Gathered in the table are 9 point defects in crystals that contain germanium, together with their defect formation energy, outward shift of the neighbours and maximum shift of a host atom as calculated with GPAW 26.7.0 using LDA.

| crystal | crystal structure | defect | defect formation energy (eV) | mean outward shift of neighbours (Å) | max. shift of a host atom (Å) |
|---|---|---|---|---|---|
| Si3Ge2C | I-4m2 | Ge vacancy, cell of 29 atoms | 0.235 | -0.4 | 0.554 |
| SiGe6Sn | P3m1 | Si vacancy, cell of 31 atoms | 1.002 | -0.5 | 1.932 |
| Nb3Ge | Pm-3n | Nb vacancy, cell of 31 atoms | 1.991 | 0.0 | 0.173 |
| Si3Ge4Sn | P-43m | Si vacancy, cell of 31 atoms | 2.073 | -0.3 | 0.480 |
| Ge2TeS | Cm | S vacancy, cell of 35 atoms | 2.434 | -0.1 | 0.332 |
| Si5Ge | C2/m | Ge vacancy, cell of 35 atoms | 3.111 | -0.3 | 0.310 |
| Si7Ge | R3m | Si vacancy (site 4 of 7), cell of 31 atoms | 3.158 | -0.1 | 0.394 |
| Ti2Ge2SeS | P4mm | Ge-on-Ti antisite (next to 4 Ge, 1 S and 4 Se), cell of 24 atoms | 3.669 | 0.1 | 0.132 |
| Si2GeN4 | Pm | N vacancy (site 4 of 8), cell of 27 atoms | 5.843 | -0.1 | 0.152 |

At one end of the range of maximum shifts of a host atom stands the Si vacancy in SiGe6Sn with 1.932 Å, at the other the Ge-on-Ti antisite in Ti2Ge2SeS with 0.132 Å. Taken together, the entries show the outward shift of the neighbours falling as the maximum shift of a host atom grows in most cases, so that a larger maximum shift of a host atom mostly goes with a smaller outward shift of the neighbours. One departure from the trend concerns the Si vacancy in Si7Ge and the Ge vacancy in Si5Ge. Although the maximum shift of a host atom of the Si vacancy in Si7Ge is larger, at 0.394 Å compared with 0.310 Å, its outward shift of the neighbours is larger, -0.1 Å against -0.3 Å. Throughout, the defects are taken to be neutral, and their energies are referred to the pure elements with which atoms are exchanged.